The following table contains calculated values of the maximum gap near the Fermi level and maximum atomic spin moment for 12 point defects in crystals that contain tin. The calculations were carried out in VASP 6.6.1 with revTPSS. Relaxation of the crystal structures had been carried out with r2SCAN in advance.

| crystal | crystal structure | defect | max. gap near the Fermi level (eV) | max. spin moment of an atom (μB) |
|---|---|---|---|---|
| Mg2SiSnO6 | R3 | In-doped, cell of 40 atoms | 3.3 | 0.066 |
| SnSe2O6 | Pa-3 | Al-doped, cell of 36 atoms | 3.4 | 0.088 |
| SrSnO3 | R-3 | In-doped, cell of 30 atoms | 2.8 | 0.140 |
| GeSnO4 | I-4m2 | In-doped, cell of 30 atoms | 1.4 | 0.141 |
| CaSnO3 | R-3 | 25% Ga | 3.3 | 0.151 |
| SnSiO4 | P2_1 | Bi-doped, cell of 24 atoms | 1.9 | 0.184 |
| Ti2SnPb3O9 | P4mm | H interstitial, cell of 31 atoms | 0.2 | 0.235 |
| SiGe2Sn3N8 | Pm | 12.5% C | 0.3 | 0.379 |
| Mg4SiSnO8 | F-43m | Mg vacancy, cell of 27 atoms | 2.5 | 0.415 |
| MgZnSn4O10 | Amm2 | 5% N | 1.1 | 0.528 |
| ZnSnP2 | I-42d | Nb-doped, cell of 32 atoms | 0.4 | 0.725 |
| Si3Ge2SnN8 | Pm | Ge vacancy (site 2 of 2), cell of 27 atoms | 1.2 | 0.887 |

As a rule, the crystals with the larger maximum gap near the Fermi level are those with the smaller maximum atomic spin moment. The Ge vacancy in Si3Ge2SnN8 and the H interstitial in Ti2SnPb3O9 run against this tendency. Although the Ge vacancy in Si3Ge2SnN8 has the larger maximum gap near the Fermi level (1.2 eV, compared with 0.2 eV for the H interstitial in Ti2SnPb3O9), its maximum atomic spin moment of 0.887 μB is larger than the 0.235 μB of the H interstitial in Ti2SnPb3O9. Averaged over the 9 crystals that contain oxygen, the maximum gap near the Fermi level is 2.2 eV, and averaged over the others, 0.6 eV.